## Calculated maximum gap near the Fermi level and change in volume per atom for point defects in crystals that contain gallium

Below you will find maximum gap near the Fermi level and change in volume per atom of 11 point defects in crystals that contain gallium. The numbers come from LDA calculations run in GPAW.

```
crystal     crystal structure                                                              defect  max. gap near the Fermi level (eV)  change in volume (%)
Al3GaP4                    Cc                                                             12.5% C                                 1.2                  -6.2
AlGaIn2O6               P-6m2                                                             16.7% F                                 1.1                   5.6
GaAlAs2                 P-4m2                                           C-doped, cell of 32 atoms                                 1.0                  -3.9
GaP                     I-4m2                   6.25% Sn, +2.4% biaxial strain in the (001) plane                                 0.9                   0.4
Al4GaAs5                 Imm2                                                              10% Ge                                 0.9                   0.4
Ga2AsP                  P-4m2                                          Sb-doped, cell of 32 atoms                                 0.9                   1.4
Ga2AsBr                   R3m                     25% S, −0.5% biaxial strain in the (0001) plane                                 0.9                  -4.6
AgGaS2                  I-42d                                          Mg-doped, cell of 32 atoms                                 0.8                   1.3
Ga3As2P                  Imm2                                          Se-doped, cell of 30 atoms                                 0.6                   2.1
Al2Ga2As3P                 Pm                                                            16.7% Si                                 0.5                  -0.1
AlGaSbAs                 P3m1  Ge-doped, −2% biaxial strain in the (0001) plane, cell of 36 atoms                                 0.3                  -0.1
```

Knowing the maximum gap near the Fermi level of a crystal here tells you little about its change in volume per atom.